Calculated outward shift of the neighbours and maximum shift of a host atom of point defects in crystals that contain zinc

We start with a table of 9 point defects in crystals that contain zinc. Its columns show the outward shift of the neighbours and maximum shift of a host atom, each calculated with the unnamed plane-wave code at the r2SCAN+D4 level.

| crystal | crystal structure | defect | mean outward shift of neighbours (Å) | max. shift of a host atom (Å) |
|---|---|---|---|---|
| MgZnCdTe3 | P3m1 | Cd-on-Te antisite (next to 3 Mg and 1 Zn), cell of 24 atoms | 0.08 | 0.13 |
| Zn3Ga2Se6 | R3 | Ga vacancy (site 2 of 2), cell of 43 atoms | -0.16 | 0.19 |
| Zn3HgS4 | Pm | S vacancy (site 3 of 4), +2% biaxial strain in the (010) plane, cell of 31 atoms | 0.03 | 0.64 |
| MgZn2As2P4 | P-42m | As-on-Mg antisite, cell of 36 atoms | 0.00 | 0.26 |
| ZnCd5Se3S3 | P3m1 | Se vacancy (site 2 of 3), cell of 47 atoms | -0.49 | 0.79 |
| Zn2CdTe3 | P3m1 | Cd vacancy, cell of 23 atoms | -0.27 | 0.30 |
| MgZn3Cd2O6 | Cm | Cd vacancy (site 1 of 2), cell of 35 atoms | 0.03 | 0.16 |
| InGaZnO4 | Imma | In-on-Ga antisite, cell of 28 atoms | 0.13 | 0.16 |
| Zn4Cd2Te3S3 | Cm | Te vacancy (site 1 of 3), cell of 35 atoms | -0.10 | 1.20 |

As a rule, crystals with a larger outward shift of the neighbours have a smaller maximum shift of a host atom, though there are exceptions. Compare the S vacancy in Zn3HgS4 with the Ga vacancy in Zn3Ga2Se6. Although the S vacancy in Zn3HgS4 has the larger outward shift of the neighbours of the two (0.03 Å and -0.16 Å), its maximum shift of a host atom of 0.64 Å is larger than the 0.19 Å of the Ga vacancy in Zn3Ga2Se6.

The Te vacancy in Zn4Cd2Te3S3 and the Cd vacancy in Zn2CdTe3 form another exception: the Te vacancy in Zn4Cd2Te3S3 has the larger outward shift of the neighbours (-0.10 Å against -0.27 Å), yet its maximum shift of a host atom of 1.20 Å is larger than that of the Cd vacancy in Zn2CdTe3, which is 0.30 Å. Splitting the table in two is useful here: the 3 crystals that contain magnesium average 0.04 Å in outward shift of the neighbours, and the others average -0.14 Å.